**Crystals that contain carbon: transverse speed of sound, maximum zone-centre phonon frequency without LO shift and shear modulus**

For 19 crystals that contain carbon I calculated transverse speed of sound, maximum zone-centre phonon frequency without LO shift and shear modulus with MACE-MPA-0. The runs were done in MACE, and the results are in the table.

| crystal | transverse speed of sound (km/s) | max. phonon at Γ, no LO shift (cm⁻¹) | shear modulus (GPa) |
|---|---|---|---|
| Si7C5 (P3m1) | 5.54 | 716.13 | 92.1 |
| Nb2V2MoC5 (R-3m) | 4.80 | 628.68 | 165.2 |
| TaNbC2 (C2/m) | 4.27 | 680.05 | 199.4 |
| TiTaCN (P4/mmm) | 4.16 | 475.49 | 177.5 |
| NbVCN (P3m1) | 4.01 | 521.42 | 112.0 |
| Al2Fe6C (P4/mmm) | 3.71 | 599.48 | 92.8 |
| TaW2Mo3C6 (P3m1) | 3.70 | 618.35 | 164.2 |
| LaNbC2 (P4/mmm) | 3.57 | 539.41 | 90.9 |
| Mo6C5 (C2/m) | 3.55 | 707.91 | 105.5 |
| Nb3C2 (Pnma) | 3.41 | 517.65 | 93.5 |
| Y2C2N4O (C2/c) | 3.36 | 2041.26 | 45.2 |
| TiWC (P3m1) | 3.19 | 544.17 | 110.9 |
| Si5Ge4C (R3m) | 3.17 | 636.60 | 37.7 |
| Ge2CO6 (C2) | 3.15 | 953.53 | 39.5 |
| TiCrC (R3m) | 3.11 | 518.72 | 54.6 |
| Ta3W3C5 (Cm) | 3.01 | 642.52 | 136.1 |
| Ti2Ta2CN (Pm) | 2.98 | 590.82 | 90.4 |
| TaC (WC type) | 2.54 | 384.85 | 88.8 |
| Si4Ge4PbC (Imm2) | 2.35 | 489.37 | 27.3 |

Shear modulus tends to follow transverse speed of sound: the entries with a higher transverse speed of sound mostly show a higher shear modulus. LaNbC2 goes against this: its transverse speed of sound is higher than that of Ta3W3C5 (3.57 km/s against 3.01 km/s), yet its shear modulus is lower (90.9 GPa against 136.1 GPa). The transverse speed of sound of Si7C5 is the highest in the set (5.54 km/s), and that of Si4Ge4PbC is the lowest (2.35 km/s). Splitting the table, the 3 crystals that contain germanium average 2.89 km/s in transverse speed of sound, against 3.68 km/s for all others.